Data set of films that contain copper with surface energy and work function

In this table, 10 films that contain copper appear with their surface energy and work function. None of the numbers were measured. All were calculated with r2SCAN in GPAW.

| crystal | crystal structure | film | surface energy (J/m²) | work function (eV) |
|---|---|---|---|---|
| CuS2(001) | Pa-3 | 11.4 Å | 0.289 | 5.3 |
| AlCu3Pt4(100) | I4/mmm | 5.9 Å | 1.951 | 5.0 |
| AlCu3(100) | Pmmn | 8.3 Å | 1.475 | 4.9 |
| TiAlCu2(110) | Heusler | 8.4 Å | 1.933 | 4.6 |
| Al3CuRu(110) | I4mm | 4.4 Å | 1.425 | 4.6 |
| AlCu8(100) | I4/mmm | 7.6 Å | 1.730 | 4.5 |
| Cu2Ag(10-10) | P-3m1 | 7.0 Å | 1.260 | 4.5 |
| Ti2Cu(001) | I4/mmm | 15.9 Å | 2.818 | 4.0 |
| SrCu2As2(100) | I4/mmm | 6.2 Å | 0.912 | 3.8 |
| Zr2Cu(110) | I4/mmm | 9.0 Å | 1.863 | 3.8 |

Of the entries, 5 contain aluminium. Their mean work function is 4.7 eV, while the remaining crystals average 4.3 eV. Knowing the surface energy of a crystal here says little about its work function.